### Calculated mean nearest-neighbour distance and energy above the bulk of sheets that contain phosphorus

Below, the mean nearest-neighbour distance and energy above the bulk are listed for 6 sheets that contain phosphorus. These values were obtained from calculations with PET-OMAD-S+D3(BJ) in UPET.

| crystal | form | mean nearest-neighbour distance (Å) | energy above the bulk (J/m²) |
|---|---|---|---|
| WPBr | 5 layers | 2.47 | 1.1 |
| ScNbP2Br2 | 2 layers | 2.49 | 0.7 |
| AlB3P2N2 | 2 layers | 1.61 | 0.5 |
| GeP | 2 layers | 2.34 | 0.9 |
| Zn2PBr | 3 layers | 2.33 | 0.5 |
| B4PN3 | 3 layers | 1.51 | 0.4 |

Where the energy above the bulk is higher, the mean nearest-neighbour distance is mostly larger too. An exception is seen with WPBr and ScNbP2Br2: WPBr has the higher energy above the bulk (1.1 J/m² against 0.7 J/m²), yet its mean nearest-neighbour distance (2.47 Å) is smaller than that of ScNbP2Br2 (2.49 Å). The energy above the bulk is highest for WPBr (1.1 J/m²) and lowest for B4PN3 (0.4 J/m²).